Computed values of band gaps in crystals that contain oxygen

GPAW 26.7.0 was used with RPBE to calculate band gaps. The calculations cover 13 crystals that contain oxygen. The table below gives the results. The calculations start from structures that had already been relaxed with rev-vdW-DF2. The mean atomic mass is not a calculated result. It follows directly from the chemical formula. Calculations with RPBE usually underestimate band gaps compared with measurements.

| crystal | band gap (eV) | mean atomic mass (u) |
|---|---|---|
| SiGeO4 (P-4m2) | 2.93 | 27.45 |
| MgGeO2 (P4/nmm) | 1.42 | 32.23 |
| WSi2GeO8 (I-42m) | 1.06 | 36.72 |
| NiO (I4/mmm) | 0.00 | 37.35 |
| WSiO4 (P-4m2) | 0.00 | 45.99 |
| GeSnO2 (Cm) | 1.59 | 55.83 |
| SnO (Pmn2_1) | 1.44 | 67.35 |
| WO2 (R3m) | 1.05 | 71.95 |
| ZnPbO2 (P4mm) | 1.64 | 76.14 |
| GePbO2 (Cm) | 1.48 | 77.96 |
| GePbO2 (P4/nmm) | 1.24 | 77.96 |
| SnPbO2 (P4mm) | 0.70 | 89.48 |
| HfPbCO (P3m1) | 0.00 | 103.42 |

The 6 crystals that contain germanium have a mean band gap of 1.62 eV. The other crystals have a mean band gap of 0.69 eV. In this table, the mean atomic mass and the band gap show no clear relation.